All values in the table below are results of calculations with PET-OMAD-S in UPET 0.3.1. They give the entropy at 298 K, heat capacity at 300 K, Young's modulus and density of 10 crystals that contain bromine.

```
crystal	entropy at 298 K (J/(K·mol of atoms))	isobaric heat capacity at 300 K (J/(K·mol of atoms))	Young's modulus (GPa)	density (g/cm³)
KBr (rock salt)	48.85	26.1	20	2.8
K2BrCl (P4/mmm)	45.93	26.0	22	2.4
Na4I3Br (Pm-3m)	49.08	26.7	24	3.7
Na4IBr3 (Pm-3m)	45.70	25.9	28	3.4
Cu2IBr (P-4m2)	44.55	24.6	39	5.8
Cu4I3Br (P-43m)	44.52	24.7	42	5.9
Sr2H2BrCl (P4mm)	28.39	19.3	53	4.1
Ca2PBr (R-3m)	34.97	24.3	57	3.0
SrBrF (P4/nmm)	36.57	24.5	58	4.9
Sr3CaBr2N2 (Pm)	34.18	23.9	78	4.5
```

The highest Young's modulus in the table belongs to Sr3CaBr2N2, with 78 GPa, and the lowest to KBr, with 20 GPa. Crystals with a higher Young's modulus tend to have a lower entropy at 298 K. An exception is SrBrF compared with Sr2H2BrCl. Although SrBrF has the higher Young's modulus, 58 GPa against 53 GPa, its entropy at 298 K of 36.57 J/(K·mol of atoms) is higher than the 28.39 J/(K·mol of atoms) of Sr2H2BrCl. A mean Young's modulus of 63 GPa is found for the 3 crystals that contain strontium, and one of 33 GPa for the rest.